# Lattice parameter a and density in crystals with the fcc structure

The lattice parameter a and density of 6 crystals with the fcc structure were calculated with PBE+D3(BJ) in the unnamed code and are tabulated below.

<table>
<tr><th>crystal</th><th>a (Å)</th><th>density (g/cm³)</th></tr>
<tr><td>Ca</td><td>5.434</td><td>1.66</td></tr>
<tr><td>Mg</td><td>4.437</td><td>1.85</td></tr>
<tr><td>Al</td><td>3.985</td><td>2.83</td></tr>
<tr><td>Sc</td><td>4.540</td><td>3.19</td></tr>
<tr><td>Cu</td><td>3.562</td><td>9.34</td></tr>
<tr><td>Tc</td><td>3.840</td><td>11.38</td></tr>
</table>

Among these crystals the density is highest for Tc (11.38 g/cm³) and lowest for Ca (1.66 g/cm³). The density broadly runs against the lattice parameter a: crystals whose lattice parameter a is larger mostly have a lower density. The tendency does not hold for Sc and Mg: the lattice parameter a of Sc is larger (4.540 Å against 4.437 Å), while its density is higher (3.19 g/cm³ against 1.85 g/cm³).